This report covers 12 point defects in crystals that contain gallium. Their distance to the site's neighbours and change in volume per atom were obtained from PBEsol calculations carried out with GPAW.

```
crystal,crystal structure,defect,mean distance to neighbours (Å),change in volume (%)
Ga2CuAgSe4,I-4,"Pd-doped, cell of 32 atoms",2.4741,0.80
Ga5InAs6,Pmm2,"Al-doped, cell of 24 atoms",2.4746,-0.01
GaCuI4,I-4,"Ni-doped, cell of 30 atoms",2.5331,-0.12
GaCu2Bi,P-6m2,"Sb-doped, cell of 32 atoms",2.6142,-0.76
GaInAs2,P-4m2,12.5% Sn,2.6322,0.96
Ga5InSb4As2,P3m1,"Se-doped, cell of 36 atoms",2.6522,0.97
Ga3Sb2As,Pm,"Ge-doped, cell of 24 atoms",2.6647,1.03
GaSb,zinc blende,6.25% Ge,2.6950,1.00
AlGa2Sb2As,Cmc2_1,25% Te,2.7388,1.48
Ga4SbAs3,P3m1,"Pb-doped, cell of 32 atoms",2.7667,2.44
AlGaBiAs,R3m,"Pb-doped, cell of 28 atoms",2.8825,2.53
KGa3,F222,"Pb-doped, cell of 24 atoms",2.9174,3.70
```

There is a tendency in the table: a larger distance to the site's neighbours mostly comes with a larger change in volume per atom. Compare Sb-doped GaCu2Bi with Pd-doped Ga2CuAgSe4. Although Sb-doped GaCu2Bi has a larger distance to the site's neighbours (2.6142 Å versus 2.4741 Å), its change in volume per atom is smaller (-0.76 % versus 0.80 %). Pb-doped KGa3 has the largest change in volume per atom in the table, at 3.70 %, and Sb-doped GaCu2Bi has the smallest change in volume per atom, at -0.76 %.